For 10 crystals of space group Imma, formation energy, shear modulus and transverse speed of sound were calculated with MACE-MPA-0, using MACE 0.3.16. The table gives the results. The mean atomic mass is not a calculated result. It follows from the formula.

```
crystal,formation energy (eV/atom),shear modulus (GPa),mean atomic mass (u),transverse speed of sound (km/s)
FePdB2,-0.07,54.4,45.97,2.6
ZrVMn,-0.21,47.5,65.70,2.6
TiVMn,-0.26,65.3,51.25,3.3
HfVMn,-0.27,65.8,94.79,2.5
TaAlCu,-0.29,101.7,90.49,3.1
MoSnSe4,-0.33,12.8,88.42,1.5
TiAlCu,-0.33,70.4,46.13,3.7
ScCoPd,-0.48,44.0,70.10,2.4
AlInO3,-2.36,93.5,37.96,3.9
CaCeZr2O7,-3.46,75.5,43.15,3.8
```

Shear modulus and transverse speed of sound tend to rise together. A higher shear modulus usually comes with a higher transverse speed of sound. Against the trend, TaAlCu has a higher shear modulus than TiAlCu, 101.7 GPa against 70.4 GPa, and a transverse speed of sound that is lower, 3.1 km/s against 3.7 km/s. The transverse speed of sound ranges from 1.5 km/s for MoSnSe4 to 3.9 km/s for AlInO3.